For 9 crystals that contain magnesium, I calculated the mean nearest-neighbour distance, band gap and density with LDA in CP2K, and the results are in the table below. As for the mean atomic mass, that is taken from the formula rather than calculated.

| crystal | mean atomic mass (u) | mean nearest-neighbour distance (Å) | band gap (eV) | density (g/cm³) |
|---|---|---|---|---|
| CaMgC2O6 (R-3) | 18.44 | 1.47 | 5.1 | 2.96 |
| MgZnO2 (R3m) | 30.42 | 1.96 | 1.6 | 4.34 |
| Mg2Zn3S5 (R3m) | 40.51 | 2.33 | 2.2 | 3.35 |
| MgZn3HgS5 (R3m) | 58.13 | 2.33 | 0.8 | 4.70 |
| MgSiAsP (R3m) | 39.57 | 2.34 | 0.0 | 3.00 |
| MgGeAsP (I2_12_12_1) | 50.71 | 2.40 | 1.2 | 3.71 |
| Mg2SbS2 (P6_3/mmc) | 46.90 | 2.55 | 0.0 | 3.45 |
| MgHg2Te2S (Imm2) | 118.79 | 2.65 | 0.0 | 6.58 |
| Mg2MnIn (Heusler) | 54.59 | 2.92 | 0.0 | 4.74 |

There is a tendency for a larger band gap to come with a smaller mean nearest-neighbour distance. Against this, Mg2Zn3S5 has a larger band gap than MgZnO2 (2.2 eV against 1.6 eV), while its mean nearest-neighbour distance is larger: 2.33 Å against 1.96 Å.